This table collects calculated values of defect formation energy and density of states near the Fermi level for 19 point defects in crystals that contain niobium. The calculations used r2SCAN as implemented in VASP.

```
crystal     crystal structure                                                    defect  defect formation energy (eV)  DOS within 0.4 eV of the Fermi level (states/eV per atom)
Ta2Nb3N5                P-6m2                       Nb-on-Ta antisite, cell of 40 atoms                          -0.1                                                      0.077
NbAl6W                   Cmmm                Al vacancy (site 2 of 3), cell of 31 atoms                           1.0                                                      0.138
Ti2NbWO8                   Pm                Ti vacancy (site 1 of 2), cell of 23 atoms                           5.3                                                      0.142
TaNb3N4                    Cm                Nb vacancy (site 2 of 3), cell of 23 atoms                           3.5                                                      0.200
Nb7MoN8                  Pmm2                Nb vacancy (site 2 of 5), cell of 31 atoms                           2.5                                                      0.277
NbW2Mo2C5                P3m1                 W vacancy (site 2 of 2), cell of 39 atoms                           5.9                                                      0.296
Nb3CN2                  P-6m2        Nb vacancy (next to 3 C and 3 N), cell of 23 atoms                           4.2                                                      0.313
TaNbP2                   Imm2                          P interstitial, cell of 33 atoms                           3.8                                                      0.316
Zr3HfNb2N6              P-6m2                       Zr-on-Hf antisite, cell of 48 atoms                           0.1                                                      0.341
TaNb2C3                  P2/m                 C vacancy (site 3 of 4), cell of 23 atoms                           0.6                                                      0.342
NbMoN2                  P-6m2                               N vacancy, cell of 35 atoms                           2.0                                                      0.357
Nb6BC3                   Amm2  B-on-C antisite (next to 1 C and 8 Nb), cell of 30 atoms                          -1.1                                                      0.366
TaNbAsP                    Cm                 P vacancy (site 1 of 2), cell of 23 atoms                           4.6                                                      0.369
HfNbW2C3                  R3m                 W vacancy (6-fold site), cell of 27 atoms                           2.6                                                      0.382
Ta5NbN3                    Cm                         Ta interstitial, cell of 28 atoms                           9.6                                                      0.396
Nb3S4                  P6_3/m                              Nb vacancy, cell of 27 atoms                          -0.7                                                      0.418
TaNb4Mo5               P4/mmm                       Nb-on-Ta antisite, cell of 40 atoms                           0.1                                                      0.701
NbCo4Pt                 F-43m                              Pt vacancy, cell of 23 atoms                           3.2                                                      0.905
Ta7Nb9                  Pm-3m                Ta vacancy (site 2 of 3), cell of 31 atoms                           2.4                                                      1.159
```

- At 1.159 states/eV per atom, the density of states near the Fermi level of the Ta vacancy in Ta7Nb9 is the highest in the table. At the other end stands the Nb-on-Ta antisite in Ta2Nb3N5, with 0.077 states/eV per atom.
- The defect formation energy does not follow the density of states near the Fermi level in any evident way.
- Similar densities of states near the Fermi level need not mean similar defect formation energies. For the B-on-C antisite in Nb6BC3 and the P vacancy in TaNbAsP the density of states near the Fermi level is 0.366 states/eV per atom and 0.369 states/eV per atom, while the defect formation energy is -1.1 eV and 4.6 eV.

The defect energies are for neutral defects. They assume that atoms are exchanged with the pure elements.